None of the numbers below were measured. The birefringence, electronic permittivity and band gap of these 10 crystals that contain oxygen were calculated with r2SCAN+D3(BJ)-ATM in the unnamed plane-wave code. Before these calculations, the structures had been relaxed with r2SCAN. The mean atomic mass is not a calculated result. It follows directly from each crystal's formula.

```
crystal    structure  mean atomic mass (u)  birefringence, extraordinary less ordinary index  electronic relative permittivity  band gap (eV)
La2O3          P-3m1                  65.2                                             -0.03                             4.448            4.2
ScZnGaO4         R3m                  34.9                                             -0.03                             4.040            2.9
HfO2          rutile                  70.2                                              0.12                             4.375            4.5
ScNbO4        I4_1/a                  33.6                                             -0.13                             5.172            3.8
YNbO4         I4_1/a                  41.0                                             -0.06                             4.421            4.4
Zr2SiGeO8      I-4m2                  34.3                                              0.07                             4.012            5.2
SiO2          rutile                  20.0                                              0.05                             3.252            6.5
HfSiO4        I4_1md                  45.1                                              0.07                             4.040            4.0
MgAl2O4          R3m                  20.3                                              0.00                             2.951            5.5
YScNb2O8         I-4                  37.3                                             -0.09                             4.799            4.0
```

Look down the table and a trend appears: crystals whose electronic permittivity is higher usually have a band gap that is smaller. Compare La2O3 with ScZnGaO4. La2O3 has a higher electronic permittivity, 4.448 against 4.040, and still its band gap, at 4.2 eV, is larger than that of ScZnGaO4, at 2.9 eV. Averaged over the 3 crystals that contain niobium, the electronic permittivity is 4.797. Averaged over all the others, it is 3.874. Of all the crystals here, ScNbO4 has the highest electronic permittivity (5.172) and MgAl2O4 the lowest (2.951).